# A table of density of states near the Fermi level and work function for films that contain silicon

Calculated density of states near the Fermi level and work function are given for 7 films that contain silicon, using WC as implemented in SIESTA. Prior to these calculations, the geometries were relaxed using r2SCAN.

```
crystal          crystal structure    film  DOS within 0.2 eV of the Fermi level (states/eV per atom)  work function (eV)
TiMoSi2(100)                Pmn2_1   5.9 Å                                                        0.7               4.305
ZrHfCo4Si4(010)               C2/m   7.4 Å                                                        1.0               4.360
ZrTiSi4(010)                   P-1  10.0 Å                                                        0.5               3.661
W2MoSi6(100)                  Fmmm   6.8 Å                                                        0.7               4.239
LaOs2Si2(100)               I4/mmm   4.2 Å                                                        1.1               3.850
TiSiGe(010)                   Fdd2   6.5 Å                                                        1.0               3.819
PtSi(110)                     Pnma   7.6 Å                                                        0.3               4.743
```

The tabulated values show no consistent link between density of states near the Fermi level and work function. With 1.1 states/eV per atom, the density of states near the Fermi level of LaOs2Si2(100) is the highest in the set. At the other end, PtSi(110) has 0.3 states/eV per atom.